For 12 point defects in crystals that contain bismuth, the maximum shift of a host atom, defect formation energy and outward shift of the neighbours were calculated with r2SCAN+rVV10 using the unnamed plane-wave code, and the results are collected in the following table.

```
crystal     crystal structure                                                defect  max. shift of a host atom (Å)  defect formation energy (eV)  mean outward shift of neighbours (Å)
GeBi4Te7                P-3m1     Te-on-Bi antisite (site 1 of 2), cell of 36 atoms                            0.1                          1.53                                -0.046
GeBi2Te4                  R3m  Te vacancy (next to 3 Bi and 3 Ge), cell of 27 atoms                            0.2                          1.92                                -0.089
Pb2Bi2Te5               P-3m1                   Te-on-Bi antisite, cell of 36 atoms                            0.3                          1.06                                 0.124
YPtBi            half-Heusler                    Pt-on-Y antisite, cell of 24 atoms                            0.1                          5.02                                -0.087
Ge2BiSbTe5                R3m            Ge vacancy (site 2 of 2), cell of 35 atoms                            0.3                          0.40                                 0.055
GeBiSbTe4                 R3m                          Sb vacancy, cell of 27 atoms                            0.3                          1.25                                -0.037
GeBi3SbSe7               P3m1     Sb-on-Se antisite (site 5 of 7), cell of 36 atoms                            0.1                          1.68                                 0.017
BiSb3Te5Se                R3m            Sb vacancy (site 3 of 3), cell of 29 atoms                            0.2                          2.05                                -0.006
CuBi                NiAs type                   Bi-on-Cu antisite, cell of 32 atoms                            0.3                          1.80                                 0.230
GaGe3BiTe6                R3m            Te vacancy (site 2 of 6), cell of 32 atoms                            0.3                          1.25                                 0.329
GeBiSb3Se7               P3m1     Se-on-Sb antisite (site 3 of 3), cell of 36 atoms                            0.2                          1.56                                 0.114
LiBiO3                    R-3                          Bi vacancy, cell of 39 atoms                            0.3                         10.04                                 0.199
```

On the whole, a larger maximum shift of a host atom goes with a larger outward shift of the neighbours in this table. The Sb vacancy in GeBiSbTe4 and the Se-on-Sb antisite in GeBiSb3Se7 run against this tendency: the maximum shift of a host atom of the Sb vacancy in GeBiSbTe4 is larger (0.3 Å against 0.2 Å), yet its outward shift of the neighbours is smaller (-0.037 Å against 0.114 Å). Of all the entries, the Te vacancy in GaGe3BiTe6 reaches the largest outward shift of the neighbours and the Te vacancy in GeBi2Te4 the smallest outward shift of the neighbours, at 0.329 Å and -0.089 Å respectively. The defects are neutral, and their energies are for atoms exchanged with the pure elements.